Ionisation energy, electron affinity and band gap of films with (11-20) faces

For 7 films with (11-20) faces, the ionisation energy, electron affinity and band gap were calculated with PBEsol using VASP 6.6.1. The results are collected in the following table.

```
crystal            crystal structure             film  ionisation energy (eV)  electron affinity (eV)  band gap (eV)
B2SbAs(11-20)                    R3m            8.9 Å                     4.9                   4.697           0.20
Al4GaSbAs4(11-20)                R3m            4.1 Å                     5.4                   3.781           1.66
AlGaPN(11-20)                    R3m            8.6 Å                     4.7                   4.436           0.26
Ba2SO(11-20)                    R-3m            4.1 Å                     3.9                   1.490           2.36
Ge2Sn(11-20)                   P-3m1  6.3 Å, H-capped                     4.6                   3.647           0.97
ZnGeO3(11-20)                    R3c            5.0 Å                     6.5                   5.233           1.27
GaInSb2(11-20)                  P3m1            8.9 Å                     4.8                   3.881           0.90
```

The electron affinity ranges from 1.490 eV for Ba2SO(11-20) to 5.233 eV for ZnGeO3(11-20). As a rule, though not without exceptions, a larger electron affinity is accompanied by a higher ionisation energy. A counterexample is provided by AlGaPN(11-20) and Al4GaSbAs4(11-20). The former has the larger electron affinity, 4.436 eV as opposed to 3.781 eV, but the lower ionisation energy, 4.7 eV as opposed to 5.4 eV.